### Band gap, formation energy, volume per atom and effective hole mass of crystals that contain arsenic from calculation

Below are 13 crystals that contain arsenic. Their band gap, formation energy, volume per atom and effective hole mass come from r2SCAN calculations carried out in VASP 6.6.1.

```
crystal          structure  band gap (eV)  formation energy (eV/atom)  volume per atom (Å³)  hole mass (mₑ)
Sr3As2O8              R-3m           4.90                       -2.55                  14.0             2.2
ZnAlAsSe               R3m           2.00                       -0.74                  22.8             0.3
Ga6AsP5               C222           1.78                       -0.51                  20.6             0.2
Al2Ga5As4P3            R3m           1.50                       -0.53                  21.7             0.2
ZnCdSi2As4             I-4           1.30                       -0.23                  22.7             0.2
Ga2InAsP2            I-4m2           1.17                       -0.43                  22.8             0.2
Al2Ga5InAs8             Cm           1.09                       -0.48                  23.4             0.2
Al8In2SbAs4P5           Cm           1.08                       -0.56                  23.2             0.4
GaAs           zinc blende           0.94                       -0.46                  22.8             0.1
KGeAsO                 R3m           0.92                       -0.46                  32.6             1.0
Al4Ga2Sb5As             Cm           0.83                       -0.28                  28.2             0.2
In5AsP4                R3m           0.71                       -0.37                  26.3             0.2
MgIn2SnAs4            Aem2           0.34                       -0.40                  28.0             0.1
```

Crystals with a larger band gap mostly have a smaller volume per atom. ZnAlAsSe and Al2Ga5As4P3 go against this tendency: ZnAlAsSe has the larger band gap (2.00 eV against 1.50 eV), yet its volume per atom, 22.8 Å³, is larger than that of Al2Ga5As4P3, 21.7 Å³.

These results say nothing about whether each crystal can be made. Several exist only as calculated structures.